We calculated the band gap, ionisation energy and electron affinity of 10 films that contain niobium with LDA, using VASP 6.6.1. The results are summarized in the table.

| crystal | crystal structure | film | band gap (eV) | ionisation energy (eV) | electron affinity (eV) |
|---|---|---|---|---|---|
| KLiNb2O6(0001) | – | 9 Å, K at the surface | 3.231 | 3.70 | 0.471 |
| NaLiNb2O6(0001) | – | 9 Å, Na at the surface | 4.010 | 5.17 | 1.163 |
| LiNbO3(0001) | – | 9 Å, Li at the surface | 4.013 | 7.02 | 3.002 |
| NaNbO3(11-20) | R3c | 10.8 Å | 2.612 | 6.87 | 4.260 |
| TaNbO5(100) | Pmn2_1 | 9.5 Å | 2.040 | 6.43 | 4.387 |
| LiNb2HO6(0001) | – | 9 Å, H at the surface | 3.401 | 8.20 | 4.795 |
| Nb2O5(010) | Pmmn | 12.8 Å | 0.974 | 6.02 | 5.049 |
| NbBO4(110) | I4_1/amd | 6.5 Å | 2.776 | 8.14 | 5.365 |
| NbAlO4(010) | Cmmm | 12.9 Å | 1.528 | 7.35 | 5.819 |
| Li2NbBiO6(11-20) | R-3 | 10.3 Å | 1.064 | 7.45 | 6.389 |

At 6.389 eV, the electron affinity of Li2NbBiO6(11-20) is the largest in the set. At the other end is KLiNb2O6(0001), with 0.471 eV. In most cases, a crystal whose band gap is larger has a smaller electron affinity.

One exception is LiNbO3(0001). Its band gap of 4.013 eV is larger than the 3.231 eV of KLiNb2O6(0001), but its electron affinity, 3.002 eV, is larger than that of KLiNb2O6(0001), 0.471 eV. The mean electron affinity is 3.164 eV among the 5 crystals that contain lithium and 4.976 eV among those that do not.